I calculated the elastic constant C33, bulk modulus, density and minimum optical phonon frequency of 9 crystals of space group P4mm with PET-OMat-S in UPET 0.3.1, and the table below lists the results.

\begin{tabular}{lrrrr}
\hline
crystal & C33 (GPa) & bulk modulus (GPa) & density (g/cm³) & min. optical phonon at Γ (cm⁻¹) \\
\hline
ScAl2GaN4 & 353.54 & 210.31 & 4.825 & 138.2 \\
VWSi3Ge & 363.76 & 179.01 & 7.896 & 140.0 \\
FeCo2Pd & 227.03 & 166.12 & 9.434 & 108.0 \\
Al3FeNi3Cu & 235.47 & 165.92 & 6.669 & 116.8 \\
MnFe6NiPt2 & 169.67 & 163.51 & 11.352 & 57.3 \\
TiNb2Cu6Pt & 167.00 & 147.26 & 9.614 & 50.3 \\
Zr2V2SiGe & 282.36 & 147.16 & 6.374 & 129.1 \\
Ti2CuRh & 182.32 & 144.67 & 7.400 & 144.2 \\
MnCrInCu & 98.00 & 86.43 & 7.425 & 109.9 \\
\hline
\end{tabular}

I get the lowest bulk modulus for MnCrInCu (86.43 GPa) and the highest bulk modulus for ScAl2GaN4 (210.31 GPa). I see a tendency for the elastic constant C33 to be higher where the bulk modulus is higher.

Compare FeCo2Pd and Zr2V2SiGe. The bulk modulus of FeCo2Pd is higher (166.12 GPa against 147.16 GPa), and still its elastic constant C33 is lower (227.03 GPa against 282.36 GPa). I split the table: the 4 crystals that contain copper average 136.07 GPa in bulk modulus, the remaining ones 173.22 GPa. A caveat: calculations of this kind don't show which of these crystals can be made, and a few exist only in theory.